The table below lists the density of states near the Fermi level and net spin moment per atom of 11 crystals with the cubic perovskite structure that contain oxygen, all calculated with r2SCAN in the unnamed code.

```json
[
  {"crystal": "LaCoO3", "DOS within 0.2 eV of the Fermi level (states/eV per atom)": 0.624, "net moment per atom (μB)": 0.304},
  {"crystal": "VAlO3", "DOS within 0.2 eV of the Fermi level (states/eV per atom)": 0.407, "net moment per atom (μB)": 0.400},
  {"crystal": "RuBiO3", "DOS within 0.2 eV of the Fermi level (states/eV per atom)": 0.579, "net moment per atom (μB)": 0.224},
  {"crystal": "YFeO3", "DOS within 0.2 eV of the Fermi level (states/eV per atom)": 0.330, "net moment per atom (μB)": 0.749},
  {"crystal": "SrRuO3", "DOS within 0.2 eV of the Fermi level (states/eV per atom)": 0.232, "net moment per atom (μB)": 0.419},
  {"crystal": "BaFeO3", "DOS within 0.2 eV of the Fermi level (states/eV per atom)": 0.119, "net moment per atom (μB)": 0.798},
  {"crystal": "RuPbO3", "DOS within 0.2 eV of the Fermi level (states/eV per atom)": 0.275, "net moment per atom (μB)": 0.423},
  {"crystal": "YVO3", "DOS within 0.2 eV of the Fermi level (states/eV per atom)": 0.616, "net moment per atom (μB)": 0.399},
  {"crystal": "BaMnO3", "DOS within 0.2 eV of the Fermi level (states/eV per atom)": 0.196, "net moment per atom (μB)": 0.608},
  {"crystal": "BaRuO3", "DOS within 0.2 eV of the Fermi level (states/eV per atom)": 0.255, "net moment per atom (μB)": 0.459},
  {"crystal": "BiFeO3", "DOS within 0.2 eV of the Fermi level (states/eV per atom)": 0.402, "net moment per atom (μB)": 0.806}
]
```

Net spin moment per atom and density of states near the Fermi level tend to move in opposite directions here. The crystals with a larger net spin moment per atom mostly show a lower density of states near the Fermi level. Compare BiFeO3 and SrRuO3: BiFeO3 has a net spin moment per atom of 0.806 μB and SrRuO3 one of 0.419 μB, so BiFeO3 has the larger net spin moment per atom. Its density of states near the Fermi level is higher, though: 0.402 states/eV per atom for BiFeO3, 0.232 states/eV per atom for SrRuO3. A similar net spin moment per atom doesn't mean a similar density of states near the Fermi level. VAlO3 has 0.400 μB and YVO3 has 0.399 μB, but their density of states near the Fermi level comes out at 0.407 states/eV per atom and 0.616 states/eV per atom.